Listed below are the calculated bulk modulus, density and Debye temperature of 8 crystals of three elements. All values come from PET-MAD-S 1.6 calculations carried out in UPET.

<table>
<tr><th>crystal</th><th>bulk modulus (GPa)</th><th>density (g/cm³)</th><th>elastic Debye temperature (K)</th></tr>
<tr><td>TaPtMo2 (P4_2/mmc)</td><td>214.83</td><td>14.7</td><td>303.9</td></tr>
<tr><td>AlPtMo6 (Pm-3)</td><td>218.50</td><td>10.8</td><td>464.3</td></tr>
<tr><td>Nb6AlAs (Pm-3)</td><td>136.37</td><td>7.9</td><td>366.5</td></tr>
<tr><td>ZnHg4Se5 (R3m)</td><td>48.18</td><td>7.4</td><td>157.0</td></tr>
<tr><td>CaGa2Sb2 (R-3m)</td><td>46.19</td><td>5.0</td><td>246.0</td></tr>
<tr><td>Al3SbAs2 (P2/m)</td><td>77.14</td><td>4.9</td><td>347.2</td></tr>
<tr><td>PdMoS4 (Imma)</td><td>46.32</td><td>4.8</td><td>256.6</td></tr>
<tr><td>NbGaBr6 (R-3)</td><td>9.87</td><td>4.2</td><td>126.5</td></tr>
</table>

The density ranges from 4.2 g/cm³ for NbGaBr6 to 14.7 g/cm³ for TaPtMo2. In most cases, the crystals with a higher bulk modulus are also those with a higher density. An exception is found in AlPtMo6 and TaPtMo2: although the bulk modulus of AlPtMo6 is higher (218.50 GPa against 214.83 GPa), its density is lower than that of TaPtMo2 (10.8 g/cm³ against 14.7 g/cm³). The 3 crystals that contain molybdenum have a mean density of 10.1 g/cm³, while the others have a mean of 5.9 g/cm³.